# Crystals of space group P3m1, calculated effective electron mass and band gap

For 12 crystals of space group P3m1, the effective electron mass and band gap given below were calculated with revPBE, using GPAW. Structural relaxation preceded these calculations and was performed with PBEsol.

| crystal | electron mass (mₑ) | band gap (eV) |
|---|---|---|
| Al4GaIn7N12 | 0.089 | 0.53 |
| AlGaInP3 | 0.131 | 1.26 |
| MgZn2Se3 | 0.136 | 1.68 |
| AlGa4InN6 | 0.173 | 1.11 |
| MgZn2HgS4 | 0.174 | 1.22 |
| MgZn2CdS4 | 0.191 | 1.83 |
| GaBPN | 0.240 | 0.57 |
| Al3AsP2 | 0.323 | 1.41 |
| LaAlO3 | 0.393 | 2.48 |
| SiSnC2 | 0.407 | 1.67 |
| LaYO3 | 1.059 | 4.17 |
| LaScO3 | 1.072 | 3.64 |

- The effective electron mass ranges from 0.089 mₑ for Al4GaIn7N12 to 1.072 mₑ for LaScO3.
- Where the effective electron mass is larger, the band gap is mostly larger too.
- Although GaBPN has a larger effective electron mass than MgZn2Se3 (0.240 mₑ and 0.136 mₑ), its band gap of 0.57 eV is smaller than the 1.68 eV of MgZn2Se3.
- The 3 crystals in the table that contain lanthanum differ in mean effective electron mass from the others: 0.841 mₑ compared with 0.207 mₑ.